Effective electron mass, mean nearest-neighbour distance, density and minimum direct gap for a set of crystals of three elements

This table gives calculated values of the effective electron mass, mean nearest-neighbour distance, density and minimum direct gap for 11 crystals of three elements. The calculations used WC as implemented in SIESTA.

| crystal | structure | electron mass (mₑ) | mean nearest-neighbour distance (Å) | density (g/cm³) | minimum direct gap (eV) |
|---|---|---|---|---|---|
| Zn8Se3S5 | P3m1 | 0.144 | 2.34 | 4.7 | 1.6 |
| Cs2BrCl | Heusler | 0.319 | 3.59 | 4.5 | 4.9 |
| Mg3HgF8 | C2/m | 0.595 | 2.03 | 4.7 | 3.6 |
| K3I2Br | P-3m1 | 0.350 | 3.42 | 3.1 | 4.0 |
| CdPbS2 | P3m1 | 0.388 | 2.60 | 5.5 | 1.8 |
| ScGaO3 | P3m1 | 0.365 | 2.01 | 5.0 | 2.5 |
| TaSbO5 | I4mm | 0.847 | 1.90 | 4.8 | 1.6 |
| MgCO3 | R-3c | 1.201 | 1.46 | 3.0 | 5.5 |
| In4SiO8 | C2/m | 0.208 | 1.98 | 6.1 | 1.2 |
| SiGeO4 | I4_1/amd | 0.270 | 1.69 | 4.8 | 1.6 |
| KLaSe2 | R-3m | 0.585 | 3.09 | 4.4 | 2.5 |

The highest density in the table belongs to In4SiO8 (6.1 g/cm³), the lowest to MgCO3 (3.0 g/cm³). Crystals with a larger minimum direct gap tend to have a lower density. ScGaO3 and Zn8Se3S5 go against this tendency. The minimum direct gap of ScGaO3 is larger (2.5 eV against 1.6 eV), while its density is higher: 5.0 g/cm³ against 4.7 g/cm³.